Calculated defect formation energy, maximum gap near the Fermi level and outward shift of the neighbours of point defects in crystals that contain arsenic

Below are 10 point defects in crystals that contain arsenic with their defect formation energy, maximum gap near the Fermi level and outward shift of the neighbours. All values were calculated with PBEsol using VASP 6.6.1.

```
crystal      crystal structure                                                                      defect  defect formation energy (eV)  max. gap near the Fermi level (eV)  mean outward shift of neighbours (Å)
Ga2In2AsP3                Pmm2                         In vacancy (next to 2 As and 2 P), cell of 31 atoms                         3.213                                 0.3                                -0.370
Al2AsP                   P-4m2                                                As vacancy, cell of 31 atoms                         3.654                                 0.3                                -0.286
AlGaSbAs                   R3m                                                Sb vacancy, cell of 27 atoms                         2.430                                 0.4                                -0.352
AlInAs2                 Pmn2_1                                         Al-on-In antisite, cell of 32 atoms                        -0.456                                 0.7                                -0.138
Al10Sb5As4P                 P1                            P-on-As antisite (site 4 of 4), cell of 40 atoms                        -0.132                                 0.9                                -0.068
Cs2SiAs2                  Ibam                                         As-on-Si antisite, cell of 30 atoms                         1.155                                 0.5                                 0.134
AlGaInAs3                   Pm                           Al-on-Ga antisite (site 1 of 2), cell of 24 atoms                        -0.261                                 0.5                                 0.000
Sb3AsSe3                   R3m                                                As vacancy, cell of 27 atoms                         1.290                                 0.3                                -0.180
ZnSiAs2                  I-42d  Zn-on-Si antisite, −1% biaxial strain in the (001) plane, cell of 32 atoms                         0.909                                 0.9                                 0.048
Al5In2As7                I-4m2                           Al-on-As antisite (site 4 of 4), cell of 28 atoms                         3.533                                 0.3                                 0.097
```

The defect formation energy and the maximum gap near the Fermi level mostly move in opposite directions, so a higher defect formation energy usually means a smaller maximum gap near the Fermi level. Compare the Zn-on-Si antisite in ZnSiAs2 with the Al-on-Ga antisite in AlGaInAs3. Although the defect formation energy of the Zn-on-Si antisite in ZnSiAs2 is higher (0.909 eV against -0.261 eV), its maximum gap near the Fermi level is larger, at 0.9 eV against 0.5 eV. The highest defect formation energy in the table belongs to the As vacancy in Al2AsP, at 3.654 eV, and the lowest defect formation energy belongs to the Al-on-In antisite in AlInAs2, at -0.456 eV.

All defects here are neutral. Their energies refer to atoms exchanged with the pure elements.